Crystals of space group Cm that contain phosphorus compared by volume per atom, effective hole mass, formation energy and density

Using SIESTA 5.4.2 at the PBE+D3(BJ) level, we computed the volume per atom, effective hole mass, formation energy and density of 9 crystals of space group Cm that contain phosphorus. The table collects these results.

\begin{tabular}{lrrrr}
\hline
crystal & volume per atom (Å³) & hole mass (mₑ) & formation energy (eV/atom) & density (g/cm³) \\
\hline
Al8SbP7 & 21.443 & 0.3 & -0.4883 & 2.683 \\
Al7SbAs2P4 & 22.266 & 0.4 & -0.4540 & 3.113 \\
Al6Ga2SbP7 & 21.463 & 0.3 & -0.4451 & 3.094 \\
Al5Ga3SbP7 & 21.480 & 0.3 & -0.4204 & 3.298 \\
Al2Ga2As3P & 22.550 & 0.2 & -0.3982 & 4.134 \\
AlGa7SbP7 & 21.522 & 0.2 & -0.3379 & 4.116 \\
Al3SbAsP & 24.090 & 0.2 & -0.3200 & 3.545 \\
Ga5InAs5P & 23.692 & 0.1 & -0.2839 & 5.076 \\
Ga4In4As3P5 & 24.174 & 0.1 & -0.2475 & 4.799 \\
\hline
\end{tabular}

Of the crystals in the table, Ga4In4As3P5 has the largest volume per atom, 24.174 Å³, and Al8SbP7 has the smallest, 21.443 Å³. Crystals with a larger volume per atom mostly have a higher formation energy as well, although this is a tendency rather than a strict rule.

Al7SbAs2P4 and Al5Ga3SbP7 go against this. The volume per atom is larger for Al7SbAs2P4 (22.266 Å³) than for Al5Ga3SbP7 (21.480 Å³), whereas the formation energy of Al7SbAs2P4, -0.4540 eV/atom, is lower than that of Al5Ga3SbP7, -0.4204 eV/atom. The 5 crystals that contain arsenic have a mean volume per atom of 23.354 Å³, the others one of 21.477 Å³. Compare Al6Ga2SbP7 and AlGa7SbP7. The volume per atom hardly differs (21.463 Å³ against 21.522 Å³), while the formation energy differs clearly (-0.4451 eV/atom against -0.3379 eV/atom).